We calculated the net spin moment per atom and formation energy of 12 crystals that contain vanadium with PBE in CP2K, and the results are listed below. Unlike the other columns, the mean atomic mass needs no calculation: it comes straight from the formula.

```
crystal	mean atomic mass (u)	net moment per atom (μB)	formation energy (eV/atom)
VPt3 (Cu3Au type)	159.0	0.33	-0.4636
NbVO4 (P-42_1m)	34.6	0.33	-2.5050
VAl2 (I4/mmm)	35.0	0.25	-0.0823
V2Se5 (Cmmm)	71.0	0.14	-0.2999
HfVSe4 (P4/mmm)	90.9	0.34	-0.7002
VSi (zinc blende)	39.5	0.37	0.9978
VCr3Te6 (R-3)	97.3	1.11	-0.3275
Ti3V3Si2Ge (P-62m)	47.2	0.20	-0.5417
VAlCoCu (P4mm)	50.1	0.18	-0.2074
VMnB2Se6 (R-3)	60.1	0.60	-0.2417
HfVSe4 (R-3m)	90.9	0.33	-0.7049
HfTi2VO8 (Pmmm)	37.8	0.08	-2.9392
```

In this table, the formation energy and the net spin moment per atom show no clear relation to each other. If we split the table, the 3 crystals that contain hafnium come to a mean formation energy of -1.4481 eV/atom, against -0.4079 eV/atom for all others. Looking down the formation energy column, the largest value belongs to VSi (0.9978 eV/atom) and the smallest to HfTi2VO8 (-2.9392 eV/atom).